# Calculated Fermi velocity, mean nearest-neighbour distance, density and formation energy of crystals that contain zirconium

This table shows the Fermi velocity, mean nearest-neighbour distance, density and formation energy of 8 crystals that contain zirconium. None of the values is measured: all were calculated in SIESTA 5.4.2 with PBE.

```
crystal  structure  mean Fermi velocity (×10⁵ m/s)  mean nearest-neighbour distance (Å)  density (g/cm³)  formation energy (eV/atom)
LaZrHf2       Pmm2                            2.48                                3.140            9.546                      0.2121
ZrWGe2       P-6m2                            3.61                                2.615            9.184                      0.0772
ZrCrMo2       P2/m                            4.46                                2.686            8.604                      0.1737
Zr2CO         R-3m                            6.43                                2.309            6.815                     -1.8907
ZrGeN2      P4/mmm                            6.72                                2.303            6.433                     -0.6938
ZrTiN2        R-3m                            6.73                                2.197            6.337                     -1.9185
ZrTaCN      P4/mmm                            8.83                                2.256           10.479                     -1.1419
ZrN      rock salt                           10.24                                2.302            7.161                     -1.9660
```

The Fermi velocity of ZrN, 10.24 ×10⁵ m/s, is the highest in the table, while that of LaZrHf2, 2.48 ×10⁵ m/s, is the lowest. The Fermi velocity and the mean nearest-neighbour distance tend to move in opposite directions: where the Fermi velocity is higher, the mean nearest-neighbour distance is mostly smaller. An exception is ZrN. Its Fermi velocity (10.24 ×10⁵ m/s) is higher than that of ZrTiN2 (6.73 ×10⁵ m/s), while its mean nearest-neighbour distance (2.302 Å) is larger than that of ZrTiN2 (2.197 Å). On average, the Fermi velocity is 8.13 ×10⁵ m/s for the 4 crystals that contain nitrogen and 4.25 ×10⁵ m/s for the rest.